**Effective electron mass and minimum direct gap across crystals of space group P-4m2 that contain oxygen**

Here is a table of 7 crystals of space group P-4m2 that contain oxygen with their effective electron mass and minimum direct gap, all calculated with LAK in VASP. Before these calculations, the structures had been relaxed with a different method, PBEsol.

```json
[
  {"crystal": "ZrHfO4", "electron mass (mₑ)": 0.93, "minimum direct gap (eV)": 5.08},
  {"crystal": "ZrHfSn2O8", "electron mass (mₑ)": 0.45, "minimum direct gap (eV)": 4.18},
  {"crystal": "ZrHfGe2O8", "electron mass (mₑ)": 0.53, "minimum direct gap (eV)": 4.12},
  {"crystal": "SiGeSn2O8", "electron mass (mₑ)": 0.42, "minimum direct gap (eV)": 3.35},
  {"crystal": "ZrSiO4", "electron mass (mₑ)": 0.37, "minimum direct gap (eV)": 3.18},
  {"crystal": "Zr3GeO8", "electron mass (mₑ)": 0.41, "minimum direct gap (eV)": 1.75},
  {"crystal": "SiGePb2O8", "electron mass (mₑ)": 0.27, "minimum direct gap (eV)": 1.19}
]
```

In most cases, a crystal whose effective electron mass is larger also has a minimum direct gap that is larger. ZrHfGe2O8 goes against this. Its effective electron mass is larger than that of ZrHfSn2O8 (0.53 mₑ against 0.45 mₑ), yet its minimum direct gap is smaller (4.12 eV against 4.18 eV). Splitting the table helps here: the 3 crystals that contain hafnium average 0.64 mₑ in effective electron mass, the others 0.37 mₑ. Looking at the effective electron mass, the range runs from 0.27 mₑ for SiGePb2O8 up to 0.93 mₑ for ZrHfO4.

Keep in mind that these results say nothing about whether each crystal can be made. Some of them exist only on paper.